Calculations with vdW-DF2 in SIESTA 5.4.2 gave the maximum atomic spin moments of the 10 crystals of space group Pmm2 listed here. Before these calculations, all structures had been relaxed using PBEsol. The mean atomic mass was not a calculated result. It followed directly from the chemical formula.

\begin{tabular}{lrr}
\hline
crystal & max. spin moment of an atom (μB) & mean atomic mass (u) \\
\hline
Fe3Co4Pd4Pt & 2.93 & 85.34 \\
MnFeCoPt & 2.91 & 91.20 \\
Fe5Ni4AgPt2 & 2.85 & 84.34 \\
FeCo2Ni4Au & 2.65 & 75.68 \\
ZnFeCo2Ni4 & 2.65 & 59.23 \\
FeCo2Ni4Ag & 2.63 & 64.54 \\
FeCo2Ni4Cu & 2.62 & 59.00 \\
MnFeCoNi & 2.54 & 57.10 \\
FeCo2Ni & 2.44 & 58.10 \\
NiAg2GeO4 & 0.81 & 51.38 \\
\hline
\end{tabular}

Fe3Co4Pd4Pt showed the largest maximum atomic spin moment in the table (2.93 μB), while the smallest maximum atomic spin moment, 0.81 μB, was found for NiAg2GeO4. The table showed a tendency for crystals of higher mean atomic mass to have a larger maximum atomic spin moment. Compared with Fe3Co4Pd4Pt, MnFeCoPt had a higher mean atomic mass, 91.20 u against 85.34 u, but a smaller maximum atomic spin moment, 2.91 μB against 2.93 μB, contrary to the tendency. In the series FeCo2Ni4Cu 2.62 μB, FeCo2Ni4Ag 2.63 μB, FeCo2Ni4Au 2.65 μB, each replacement by the next element down the same group raised the maximum atomic spin moment.